Computed band gaps of selected crystals of three elements

We calculated the band gaps of 6 crystals of three elements with LDA, using CP2K. The results are summarized in the table. The column for mean atomic mass needs no calculation, since the formula determines it.

| crystal | structure | mean atomic mass (u) | band gap (eV) |
|---|---|---|---|
| B2PN | P-4m2 | 16.7 | 0.465 |
| GaBN2 | P3m1 | 27.1 | 3.469 |
| ZrTi2N3 | C2/m | 38.2 | 0.000 |
| CoNiSi4 | C2/m | 38.3 | 0.000 |
| Zn2SeS | Amm2 | 60.4 | 0.000 |
| Cd4TeS3 | P-43m | 84.2 | 0.515 |

The band gap does not follow the mean atomic mass in any clear way across this set. The mean band gap is 1.311 eV among the 3 crystals that contain nitrogen and 0.172 eV among those that do not.